**Calculated values of shortest interatomic distance and c/a ratio for crystals with the hcp structure**

Calculated shortest interatomic distance and c/a ratio of 11 crystals with the hcp structure are collected in the table. All values were obtained with PBE in the unnamed code.

```
crystal  shortest distance (Å)   c/a
Lu                       3.407  1.56
Be                       2.210  1.57
Ru                       2.661  1.58
Gd                       3.606  1.60
Zr                       3.191  1.60
Tb                       3.561  1.60
Ho                       3.642  1.61
Re                       2.755  1.61
Co                       2.479  1.62
Tm                       3.673  1.63
Mg                       3.187  1.64
```

The shortest interatomic distance is largest for Tm (3.673 Å) and smallest for Be (2.210 Å). Across these crystals, the c/a ratio does not follow the shortest interatomic distance in any clear way.